## Table of band gap, mean nearest-neighbour distance and ionisation energy for films with (10-10) faces

For 14 films with (10-10) faces, the band gap, mean nearest-neighbour distance and ionisation energy were calculated with PBE, using the unnamed plane-wave code, and are collected in the following table.

\begin{tabular}{lrrrrr}
\hline
crystal & crystal structure & film & band gap (eV) & mean nearest-neighbour distance (Å) & ionisation energy (eV) \\
\hline
CoF3(10-10) & R-3c & 5.9 Å & 0.328 & 1.8101 & 7.931 \\
MgZn3CdCuO6(10-10) & – & 10 Å, Cu at the surface & 0.405 & 1.9571 & 5.838 \\
LiMgP(10-10) & P-62m & 17.0 Å & 0.448 & 2.5399 & 3.812 \\
GaAs(10-10) & wurtzite & 17.5 Å & 0.592 & 2.4635 & 4.844 \\
ZnO(10-10) & – & 14 Å, Zn at the surface & 0.848 & 1.9522 & 5.793 \\
GaP(10-10) & wurtzite & 10.1 Å & 1.468 & 2.3382 & 5.264 \\
Al6As5P(10-10) & P31m & 12.0 Å & 1.598 & 2.4262 & 5.438 \\
AlAs(10-10) & wurtzite & 6.9 Å & 1.624 & 2.4244 & 5.392 \\
Al5InN6(10-10) & P31m & 4.8 Å & 1.665 & 1.8517 & 5.583 \\
AlGa5N6(10-10) & P31m & 14.4 Å & 1.940 & 1.9145 & 5.902 \\
Zn3Cd3TeSe3S2(10-10) & P31m & 6.3 Å & 1.959 & 2.4243 & 5.781 \\
SiO2(10-10) & P3\_121 & 7.2 Å & 2.017 & 1.5693 & 7.458 \\
AlN(10-10) & wurtzite & 10.8 Å & 2.626 & 1.8484 & 5.632 \\
Cs2BrCl(10-10) & R-3m & 7.4 Å & 3.624 & 3.4045 & 5.039 \\
\hline
\end{tabular}

A tendency can be seen for the ionisation energy to be lower where the mean nearest-neighbour distance is larger. Against this tendency, MgZn3CdCuO6(10-10) has a larger mean nearest-neighbour distance than Al5InN6(10-10) (1.9571 Å against 1.8517 Å) and still a higher ionisation energy (5.838 eV against 5.583 eV). Averaged over the 3 crystals that contain phosphorus, the ionisation energy comes to 4.838 eV. The other crystals give a mean of 5.927 eV.